## Maximum atomic spin moments across crystals that contain iridium

I ran LAK calculations in VASP for 7 crystals that contain iridium. The table gives their maximum atomic spin moments. The mean atomic mass was not calculated. It is read off from the formula of each crystal.

```
crystal	structure	mean atomic mass (u)	max. spin moment of an atom (μB)
SrCaIr2O6	Amm2	60.8	0.652
SrIrO3	Cmcm	65.6	0.652
CaIrO3	Cmcm	56.1	0.657
Co2NiIr	P3m1	92.2	2.079
NbCo2Ir	Heusler	100.7	2.114
NdAuIrSi3	P-6m2	102.9	3.116
Fe2IrSn	F-43m	105.7	3.208
```

Crystals with a higher mean atomic mass mostly have a larger maximum atomic spin moment as well. It is a tendency, not a strict rule. SrIrO3 and CaIrO3 go against this. SrIrO3 has the higher mean atomic mass, 65.6 u against 56.1 u. Yet its maximum atomic spin moment is smaller, 0.652 μB against 0.657 μB.